## Calculated mean nearest-neighbour distance, shear modulus and Poisson's ratio of crystals of three elements

The entries of the following table give the mean nearest-neighbour distance, shear modulus and Poisson's ratio of 13 crystals of three elements, as computed with PET-OMat-S in UPET.

```
crystal,mean nearest-neighbour distance (Å),shear modulus (GPa),Poisson's ratio
MoSn3O8 (Immm),2.0686,70.53,0.33
AlGa3Co4 (Im-3m),2.4889,67.72,0.33
ScAlN2 (P-4m2),1.9811,62.49,0.32
LaPr3Mg8 (P-4m2),3.2525,14.56,0.32
TaNbC (P2/m),2.1939,99.35,0.30
TaNbSb2 (Imm2),2.8055,60.46,0.30
Pb4Se3S5 (Cm),2.7497,13.39,0.28
Pt2BiP3 (P2_1),2.3755,71.08,0.28
Ga3CoCu (P3m1),2.4432,58.98,0.27
TaCr4C5 (R-3m),2.0717,137.40,0.25
Sc4As3P (Pm-3m),2.7244,52.79,0.24
YSc5N6 (C2/m),2.2370,141.51,0.19
ScTiB4 (Immm),2.0011,226.99,0.10
```

On the whole, the shear modulus runs against the mean nearest-neighbour distance, with crystals of larger mean nearest-neighbour distance mostly showing a lower shear modulus. The trend does not hold for every pair. For YSc5N6 the mean nearest-neighbour distance is 2.2370 Å, larger than the 1.9811 Å of ScAlN2, but the shear modulus of YSc5N6 is 141.51 GPa, which is higher than the 62.49 GPa found for ScAlN2. The mean nearest-neighbour distance ranges from 1.9811 Å for ScAlN2 to 3.2525 Å for LaPr3Mg8.